## Films that contain silicon and their calculated ionisation energy, electron affinity and band gap

All ionisation energy, electron affinity and band gap values for the 10 films that contain silicon below were calculated in VASP at the MS2 level. The calculations start from structures that had already been relaxed with PBEsol.

| crystal | crystal structure | film | ionisation energy (eV) | electron affinity (eV) | band gap (eV) |
|---|---|---|---|---|---|
| SiC(10-10) | P6_3mc | 5.3 Å, H-capped | 5.395 | 1.8 | 3.55 |
| SiGe(11-20) | P3m1 | 7.9 Å, H-capped | 4.882 | 3.3 | 1.59 |
| TiSiC2(11-20) | R3m | 9.5 Å | 4.277 | 3.3 | 0.94 |
| Si2Ge(100) | C2/m | 17.5 Å, H-capped | 4.870 | 3.7 | 1.18 |
| Si3N4(0001) | P6_3/m | 7.3 Å | 5.882 | 3.7 | 2.19 |
| Si5Se2O8(001) | – | 9 Å, Se at the surface | 6.717 | 3.9 | 2.82 |
| SiS2(110) | I-42d | 9.5 Å | 6.943 | 4.1 | 2.79 |
| SiO2(0001) | P3_221 | 9.1 Å | 8.549 | 4.5 | 4.08 |
| Ge2SiN4(010) | P2_1/m | 7.6 Å | 6.031 | 4.9 | 1.17 |
| SiGeO4(010) | Cmmm | 12.3 Å | 8.002 | 5.4 | 2.64 |

Among the entries, SiO2(0001) has the highest ionisation energy at 8.549 eV, while TiSiC2(11-20) has the lowest, at 4.277 eV. There is a general tendency for the ionisation energy to be higher in crystals whose electron affinity is larger.

The tendency does not hold for every pair. Si2Ge(100) has the larger electron affinity (3.7 eV against 1.8 eV for SiC(10-10)), yet its ionisation energy of 4.870 eV is lower than that of SiC(10-10), at 5.395 eV. A further exception concerns Ge2SiN4(010) and SiS2(110): Ge2SiN4(010) has the larger electron affinity of the two, 4.9 eV against 4.1 eV, yet its ionisation energy is lower than that of SiS2(110), with 6.031 eV compared with 6.943 eV. A mean ionisation energy of 7.756 eV is found for the 3 crystals that contain oxygen, against 5.469 eV for all other entries.